Each of the 8 films that contain nitrogen below is given with its electron affinity and minimum direct gap. These were calculated with HSE06@PBE in GPAW. The structures were not relaxed with the method used here. They were relaxed with PBE first.

| crystal | crystal structure | film | electron affinity (eV) | minimum direct gap (eV) |
|---|---|---|---|---|
| Ga2InN3(100) | Cmc2_1 | 10.0 Å | 4.7 | 2.2 |
| InAlN2(100) | Pna2_1 | 11.5 Å | 4.1 | 2.1 |
| YInN2(11-20) | R-3m | 6.9 Å | 3.4 | 1.1 |
| GaAlN2(010) | Pmc2_1 | 11.0 Å | 3.3 | 3.5 |
| Si2N2O(010) | Cmc2_1 | 5.5 Å | 3.3 | 4.2 |
| AlBN2(11-20) | R3m | 5.7 Å | 2.3 | 4.1 |
| YAl3N4(010) | Cm | 8.2 Å | 2.1 | 3.1 |
| YN(110) | rock salt | 6.9 Å | 1.6 | 1.9 |

Sorting these crystals by electron affinity gives no clear order in minimum direct gap.